For 19 crystals of space group C2/m that contain chlorine, the mean nearest-neighbour distance, density and band gap given here were calculated with PBEsol, using VASP 6.6.1. The mean atomic mass is included for comparison. It follows from the formula and was not calculated.

```
crystal       mean nearest-neighbour distance (Å)  density (g/cm³)  band gap (eV)  mean atomic mass (u)
MgH4Cl2O2                                    1.36             1.95           5.40                    15
CaH2CS3Cl                                    1.76             2.05           0.39                    23
K2BrCl                                       3.17             2.45           4.53                    48
CuH4Cl2O2                                    1.34             2.57           0.00                    19
Zn3As2S2Cl8                                  2.33             2.85           2.40                    46
Sr4Mg2P3Cl3                                  2.66             2.97           0.00                    50
Sr2CN2Cl2                                    2.12             3.29           4.27                    41
Li2Cu2AgCl5                                  2.32             3.43           1.07                    43
CaFeClO2                                     2.17             3.48           0.00                    33
Cs3Mg3Br7Cl2                                 2.81             3.96           3.89                    73
Rb12IBr10Cl                                  3.49             4.03           3.74                    83
BaLa2Cl8                                     2.89             4.04           4.05                    64
Ba4Cu2P3Cl3                                  2.65             4.25           0.30                    73
Ba4Co2P3Cl3                                  2.65             4.28           0.00                    72
Ba4P2ClF                                     3.14             4.37           0.96                    83
RbAuCl3                                      2.51             4.54           0.57                    78
Zn3Bi2S2Cl8                                  2.54             4.54           2.62                    64
Cu2Ag3Cl5                                    2.39             4.92           0.65                    63
Bi4NClO4                                     2.30             8.99           0.59                    95
```

No clear connection between the mean nearest-neighbour distance and the band gap can be seen among these crystals. The 3 crystals that contain bromine have a mean band gap of 4.05 eV, and the others one of 1.45 eV. MgH4Cl2O2 and CuH4Cl2O2 differ little in mean nearest-neighbour distance (1.36 Å and 1.34 Å) but clearly in band gap (5.40 eV and 0.00 eV).

Whether each of these crystals can actually be made is not decided by such calculations, and some exist only on paper.